Calculated lattice parameter c and mean nearest-neighbour distance of crystals of space group P2_1/m that contain oxygen

The table lists the lattice parameter c and mean nearest-neighbour distance of 8 crystals of space group P2_1/m that contain oxygen, calculated with PET-MAD-S 1.6+D3(BJ) in UPET. The mean atomic mass is not a calculated quantity. It follows directly from the chemical formula.

```
crystal,c (Å),mean nearest-neighbour distance (Å),mean atomic mass (u)
CdBiClO2,7.61,2.24,77.8
CdSnO2,7.66,2.11,65.8
ZrHfO4,7.30,2.06,55.6
MgSnO2,7.45,2.03,43.8
KClO3,6.85,1.74,24.5
V2O5,7.04,1.69,26.0
RbHO,5.95,1.56,34.2
NaHO,5.11,1.41,13.3
```

The largest mean nearest-neighbour distance is found for CdBiClO2, the smallest mean nearest-neighbour distance for NaHO. In most cases the mean nearest-neighbour distance is larger where the lattice parameter c is larger. Compared with CdBiClO2, CdSnO2 has a larger lattice parameter c (7.66 Å against 7.61 Å), while its mean nearest-neighbour distance is smaller (2.11 Å against 2.24 Å).